Gathered in the table are 9 crystals that contain boron, together with their formation energy and mean nearest-neighbour distance as calculated with UPET using PET-OMat-S. The mean atomic mass given in the table is not a calculated result but follows directly from the chemical formula.

```
crystal,mean atomic mass (u),formation energy (eV/atom),mean nearest-neighbour distance (Å)
AlIn2B2Sb5 (C222_1),88.7,0.25,2.49
SiB4 (R-3m),14.3,0.25,1.84
In2B2SbP3 (Fmm2),58.2,0.13,2.19
B5Sb2P3 (R3m),39.0,0.06,2.01
AlAuRu3B7 (Pm),50.2,-0.01,1.97
InAgAuBSe4 (I-4),93.3,-0.18,2.31
Al2B3P5 (R3m),24.1,-0.26,2.07
LaNiBN (P4/nmm),55.6,-0.98,1.90
Al2BN3 (P6_3mc),17.8,-1.10,1.73
```

The data suggest that the mean atomic mass is generally higher in crystals whose mean nearest-neighbour distance is larger. A counterexample is provided by Al2B3P5, whose mean nearest-neighbour distance is larger than that of LaNiBN (2.07 Å against 1.90 Å) while its mean atomic mass is lower (24.1 u against 55.6 u). Of the crystals in the table, AlIn2B2Sb5 has the largest mean nearest-neighbour distance, at 2.49 Å, while Al2BN3 has the smallest, at 1.73 Å.